**Calculated mean nearest-neighbour distance and formation energy for crystals that contain titanium**

This entry holds the mean nearest-neighbour distance and formation energy of 10 crystals that contain titanium, as calculated with PBE in the unnamed code. The mean atomic mass is fixed by the formula and is not an output of the calculations.

| crystal | structure | mean nearest-neighbour distance (Å) | formation energy (eV/atom) | mean atomic mass (u) |
|---|---|---|---|---|
| TiCo | WC type | 2.52 | -0.0223 | 53.4 |
| TiAlAg | P3m1 | 2.84 | -0.0580 | 60.9 |
| SrLiTiH6 | F-43m | 1.97 | -0.1832 | 16.5 |
| Ti4Co7Ge6 | Im-3m | 2.47 | -0.5074 | 61.2 |
| TiAlNi2 | Heusler | 2.55 | -0.6280 | 48.1 |
| Ti4CoNi2IrSi4 | Pm | 2.42 | -0.8642 | 56.0 |
| ZrTi3Se8 | Cmmm | 2.52 | -1.0287 | 72.2 |
| Ti2CuS4 | spinel | 2.31 | -1.1784 | 41.1 |
| Ti5Nb2N7 | C2/m | 2.12 | -1.5066 | 37.4 |
| BaSrTiRuO6 | P4/nmm | 2.14 | -2.4417 | 47.0 |

- In most pairs of crystals, the one with the higher mean atomic mass also has the larger mean nearest-neighbour distance.
- Compare Ti4Co7Ge6 and TiAlNi2: mean atomic mass 61.2 u and 48.1 u, mean nearest-neighbour distance 2.47 Å and 2.55 Å. Here the crystal with the higher mean atomic mass has the smaller mean nearest-neighbour distance, against the trend.
- Of all entries, TiAlAg shows the largest mean nearest-neighbour distance (2.84 Å) and SrLiTiH6 the smallest (1.97 Å).

Whether all of these crystals can be made is not something these calculations can tell. Some exist only on paper.